Calculated effective electron mass, formation energy and density of crystals that contain zirconium

Below are the effective electron mass, formation energy and density of 7 crystals that contain zirconium. They come from SCAN calculations in VASP 6.6.1. The mean atomic mass follows directly from the composition. It is not computed.

\begin{tabular}{lrrrr}
\hline
crystal & electron mass (mₑ) & formation energy (eV/atom) & density (g/cm³) & mean atomic mass (u) \\
\hline
KScZr2O6 (Pmm2) & 2.6 & -3.38 & 4.26 & 36.25 \\
KScZr2O6 (Amm2) & 1.6 & -3.39 & 4.29 & 36.25 \\
CaZrAl2O6 (R32) & 1.4 & -3.46 & 4.78 & 28.13 \\
ZrAl2PbO6 (P4/mmm) & 0.7 & -2.87 & 7.39 & 44.84 \\
KLaZr2O6 (Amm2) & 0.7 & -3.58 & 5.36 & 45.64 \\
KLaZr2O6 (Pmm2) & 0.7 & -3.58 & 5.35 & 45.64 \\
ZrGeO4 (I-4m2) & 0.6 & -2.71 & 5.07 & 37.98 \\
\hline
\end{tabular}

For effective electron mass, KScZr2O6 (Pmm2) stands at the top with 2.6 mₑ. ZrGeO4 stands at the bottom with 0.6 mₑ. A trend links the two properties. When the density is higher, the effective electron mass is usually smaller. An exception is ZrAl2PbO6. Its density of 7.39 g/cm³ is higher than the 5.07 g/cm³ of ZrGeO4. Its effective electron mass of 0.7 mₑ is larger than the 0.6 mₑ of ZrGeO4. KScZr2O6 (Pmm2) and KScZr2O6 (Amm2) nearly match in density: 4.26 g/cm³ against 4.29 g/cm³. In effective electron mass they do not: 2.6 mₑ against 1.6 mₑ. The results do not establish that all these crystals can be prepared. A number of them are known only in theory.